Calculated values: band gaps of crystals that contain oxygen

The table below lists band gaps for 10 crystals that contain oxygen, calculated with PBE in CP2K 2026.2. Geometries come from an earlier relaxation with PBEsol. Mean atomic mass comes from the formula alone, not from the calculations.

```
crystal,band gap (eV),mean atomic mass (u)
BaSrZrNbO6 (Pmmm),0.000,50.51
ScZnAlO4 (R3m),2.586,28.76
Nb2O5 (Pmmn),2.120,37.97
ZrSeO (I-4m2),0.000,62.06
ScZn2Al3O8 (R-3m),3.668,27.48
TaSbO (C2/m),0.000,106.24
Na2La2Ti3O10 (I4/mmm),2.107,36.91
Al2O3 (R3m),4.166,20.39
CaRu2GeO6 (Fm-3m),0.000,41.08
HfTiS2O2 (Cmmm),0.000,53.75
```

There is an inverse tendency between mean atomic mass and band gap. Where the mean atomic mass is higher, the band gap is mostly smaller. The tendency breaks for Nb2O5 and Na2La2Ti3O10. Although the mean atomic mass of Nb2O5 (37.97 u) is higher than that of Na2La2Ti3O10 (36.91 u), the band gap of Nb2O5 (2.120 eV) is larger than that of Na2La2Ti3O10 (2.107 eV). For the 3 entries that contain aluminium, the average band gap comes to 3.473 eV, and for the remainder to 0.604 eV.

Band gaps from PBE are usually smaller than measured ones.